### Degree of spin polarisation near the Fermi level, density and net spin moment per atom, elemental crystals

Calculated with LDA in VASP: degree of spin polarisation near the Fermi level, density and net spin moment per atom for 6 elemental crystals.

| crystal | structure | degree of spin polarisation (%) | density (g/cm³) | net moment per atom (μB) |
|---|---|---|---|---|
| Co | Cmcm | 4.9 | 9.4 | 1.320 |
| Gd | hcp | 25.7 | 8.9 | 7.313 |
| Co | P6_3/mmc | 50.6 | 9.8 | 1.528 |
| Co | I4/mmm | 76.6 | 9.6 | 1.625 |
| Ni | hcp | 80.8 | 9.7 | 0.592 |
| Sm | hcp | 88.3 | 8.2 | 6.190 |

A larger net spin moment per atom generally goes with a lower density here, though not in every case. Compare Gd and Sm. Gd has a larger net spin moment per atom (7.313 μB vs 6.190 μB), but its density is higher: 8.9 g/cm³ vs 8.2 g/cm³. The largest net spin moment per atom belongs to Gd (7.313 μB), the smallest net spin moment per atom to Ni (0.592 μB). Mean net spin moment per atom: 1.491 μB for the 3 crystals that contain cobalt, 4.698 μB for the others.

Volumes from LDA are usually slightly too small, which makes densities slightly too high.